## Computed data for crystals of space group P3m1: band gap, density and lattice parameter a

For 6 crystals of space group P3m1, the table gives the band gap, density and lattice parameter a as calculated with revPBE in Quantum ESPRESSO 7.5.

| crystal | band gap (eV) | density (g/cm³) | a (Å) |
|---|---|---|---|
| In3SbAsP | 0.00 | 5.04 | 4.4569 |
| NbWCN | 0.00 | 11.53 | 2.9359 |
| Al3SbAsP | 0.58 | 3.42 | 4.1301 |
| B3SbAsP | 0.56 | 4.87 | 3.4702 |
| GaAlP2 | 1.55 | 3.11 | 3.9020 |
| Ga3SbAsP | 0.00 | 4.78 | 4.1484 |

A larger band gap mostly goes with a lower density. One exception is B3SbAsP, whose band gap (0.56 eV) is larger than that of Ga3SbAsP (0.00 eV) while its density (4.87 g/cm³) is higher than that of Ga3SbAsP (4.78 g/cm³). For B3SbAsP 0.56 eV, Al3SbAsP 0.58 eV, Ga3SbAsP 0.00 eV, In3SbAsP 0.00 eV, where only one element changes down a group, the band gap rises at some steps and falls at others.

Volumes from revPBE are typically slightly larger than measured ones, which makes the densities slightly too low.